Calculated net spin moment per atom and Fermi velocity of crystals of three elements

This table summarises the net spin moment per atom and Fermi velocity of 8 crystals of three elements. The values are not measured but were calculated with PBEsol in GPAW 26.7.0. The geometries were not optimised in this step, having previously been relaxed with LDA. Of the quantities listed, only the mean atomic mass is independent of the calculations, since it is fixed by the formula.

```
crystal            mean atomic mass (u)  net moment per atom (μB)  mean Fermi velocity (×10⁵ m/s)
NbCrN2 (R-3m)                        43                       0.4                             5.2
MnZnTe2 (P-4m2)                      94                       1.2                             2.6
MnZnTe2 (R3m)                        94                       1.2                             2.3
MnSiSb2 (P3m1)                       82                       0.8                             4.2
LiFeS2 (P-3m1)                       32                       0.2                             1.4
ZnCoO2 (P3m1)                        39                       0.7                             1.3
MnFe2Si (Heusler)                    49                       0.8                             1.3
MnCoNi2 (C2/m)                       58                       0.2                             2.2
```

- Separating out the 3 crystals that contain zinc gives a mean net spin moment per atom of 1.0 μB for this group and 0.5 μB for the others.
- A higher mean atomic mass is, for the most part, accompanied by a larger net spin moment per atom.
- MnCoNi2 departs from this trend. Its mean atomic mass is higher than that of ZnCoO2 (58 u against 39 u), yet its net spin moment per atom is smaller (0.2 μB against 0.7 μB).